Calculated elastic constant C11, band gap and elastic constant C44 of crystals that contain tellurium

For 6 crystals that contain tellurium I computed the elastic constant C11, band gap and elastic constant C44 with LDA in Quantum ESPRESSO 7.5. The table gives the results. Band gaps calculated with LDA are usually smaller than measured ones.

| crystal | C11 (GPa) | band gap (eV) | C44 (GPa) |
|---|---|---|---|
| Zn4TeO7 (F-43m) | 171.1 | 0.000 | 53 |
| CdTe (rock salt) | 121.9 | 0.000 | 18 |
| Li5InTeN2 (P4/mmm) | 76.9 | 0.523 | 15 |
| ZnCd2Te2Se (P3m1) | 71.5 | 0.000 | 15 |
| Na2Te (antifluorite) | 37.8 | 2.055 | 13 |
| K2Te (antifluorite) | 27.0 | 2.148 | 7 |

The band gap and the elastic constant C44 tend to run against each other: a larger band gap mostly comes with a lower elastic constant C44.